Listed are 7 crystals of two elements together with their product of resistivity and mean free path, Drude plasma energy and density of states near the Fermi level. The numbers come from calculations with r2SCAN, run in VASP. The crystal structures were relaxed beforehand with PBE, a different method from the one used for the values here. Keep in mind that the mean atomic mass is simply worked out from the formula and is not an output of the calculations.

```
crystal           resistivity × mean free path (×10⁻¹⁶ Ω m²)  mean atomic mass (u)  Drude plasma energy (eV)  DOS within 0.2 eV of the Fermi level (states/eV per atom)
TiH2 (fluorite)                                       11.101                    17                       2.9                                                      0.559
WC (WC type)                                          29.058                    98                       3.1                                                      0.130
ZrC (rock salt)                                       32.285                    52                       3.2                                                      0.133
WSi (WC type)                                         18.873                   106                       3.8                                                      0.305
BeNi (CsCl type)                                       6.929                    34                       6.5                                                      0.469
GaNi (CsCl type)                                       7.387                    64                       7.2                                                      0.426
ZrN (rock salt)                                        6.692                    53                       8.9                                                      0.325
```

The product of resistivity and mean free path mostly runs against the Drude plasma energy. Crystals whose Drude plasma energy is higher generally show a smaller product of resistivity and mean free path. A case that breaks the pattern is ZrC. Its Drude plasma energy of 3.2 eV is higher than the 2.9 eV of TiH2, and yet its product of resistivity and mean free path, at 32.285 ×10⁻¹⁶ Ω m², is larger than the 11.101 ×10⁻¹⁶ Ω m² of TiH2.